# Density of states near the Fermi level, formation energy and volume per atom of crystals that contain sulfur from calculation

Listed below are 9 crystals that contain sulfur, each with its density of states near the Fermi level, formation energy and volume per atom as calculated with r2SCAN+D3(BJ) in VASP.

```
crystal           DOS within 0.2 eV of the Fermi level (states/eV per atom)  formation energy (eV/atom)  volume per atom (Å³)
ReWS4 (Cm)                                                             0.45                      −0.688                  17.8
NbWS4 (P-6m2)                                                          0.44                      −1.108                  18.6
ReWSe2S2 (P3m1)                                                        0.60                      −0.517                  19.1
ReSeS (P-6m2)                                                          0.95                      −0.258                  19.3
TiWSe2S2 (P3m1)                                                        0.26                      −1.018                  19.8
VReTe2S2 (P-6m2)                                                       0.33                      −0.342                  21.6
NbSn2SeS5 (P3m1)                                                       0.27                      −0.728                  22.2
TiPtTe2S2 (P2/m)                                                       0.25                      −0.758                  23.5
Hf2TeSeS2 (P3m1)                                                       0.22                      −1.368                  24.8
```

As a rule, the volume per atom tends to be smaller where the density of states near the Fermi level is higher. For ReSeS, the density of states near the Fermi level of 0.95 states/eV per atom exceeds the 0.45 states/eV per atom of ReWS4, yet its volume per atom is larger, 19.3 Å³ against 17.8 Å³, contrary to the trend. Splitting the table, the 4 crystals that contain rhenium average 0.58 states/eV per atom in density of states near the Fermi level, and the rest 0.29 states/eV per atom. Of the crystals listed, ReSeS has the highest density of states near the Fermi level, 0.95 states/eV per atom, and Hf2TeSeS2 the lowest, 0.22 states/eV per atom. Whether every one of these crystals can be made is not something these calculations reveal, and some exist only on paper.